**Calculated band gaps of crystals of two elements**

Calculations with RPBE+D3 in PySCF 2.15.1 gave the band gaps of the 8 crystals of two elements shown below. The structures used here are those obtained by relaxation with PBEsol. The mean atomic mass is not a computed result. It follows from the chemical formula.

```
crystal,structure,mean atomic mass (u),band gap (eV)
CaF2,fluorite,26,7.8
CsCl,CsCl type,84,5.7
CsCl,rock salt,84,5.4
CsCl,P6_3/mmc,84,4.6
CsCl,zinc blende,84,4.4
Si3N4,P6_3/m,20,4.3
Si3N4,I-43d,20,4.2
Si3N4,Fd-3m,20,3.4
```

At the two ends of the range in band gap stand CaF2, with 7.8 eV, and Si3N4 (Fd-3m), with 3.4 eV. The band gap and the mean atomic mass broadly increase together across the table.

Compare CaF2 and CsCl (P6_3/mmc). The band gap is larger for CaF2 (7.8 eV) than for CsCl (P6_3/mmc) (4.6 eV), while the mean atomic mass is lower for CaF2 (26 u) than for CsCl (P6_3/mmc) (84 u). For the 3 entries that contain silicon, the mean band gap comes to 4.0 eV. For the rest it is 5.6 eV. The band gaps from RPBE+D3 are, as a rule, smaller than measured ones.